### Densities of states near the Fermi level results for crystals that contain germanium

The following densities of states near the Fermi level values were obtained from FLEUR MaX-R8.1 calculations with PBEsol. The set comprised 14 crystals that contain germanium. Unlike the other columns, the mean atomic mass came directly from the composition.

| crystal | structure | DOS within 0.2 eV of the Fermi level (states/eV per atom) | mean atomic mass (u) |
|---|---|---|---|
| TaCo6SiGe | P-6 | 1.107 | 71 |
| GaGePbH | P3m1 | 0.143 | 88 |
| MgZnAgGe | F-43m | 0.457 | 68 |
| NiPd2PtGe4 | Pm | 0.317 | 95 |
| Hf3Co3SiGe2 | P-6 | 0.660 | 98 |
| YAl2Ge2 | P-3m1 | 0.308 | 58 |
| HgGeH6 | Fm-3m | 0.127 | 35 |
| SiGe | NiAs type | 0.363 | 50 |
| LaFeGe3 | I4mm | 0.494 | 83 |
| MgNi4Ge | P-6m2 | 0.628 | 55 |
| PdPtSiGe | P2_1/m | 0.262 | 101 |
| NiPdGe2 | P2_1/m | 0.349 | 78 |
| ScVGe4 | F222 | 0.425 | 64 |
| Hf2Ge | I4/mcm | 0.389 | 143 |

The density of states near the Fermi level was highest for TaCo6SiGe (1.107 states/eV per atom) and lowest for HgGeH6 (0.127 states/eV per atom). The density of states near the Fermi level did not follow the mean atomic mass in any evident way. The 4 crystals that contain silicon had a mean density of states near the Fermi level of 0.598 states/eV per atom, the others one of 0.364 states/eV per atom.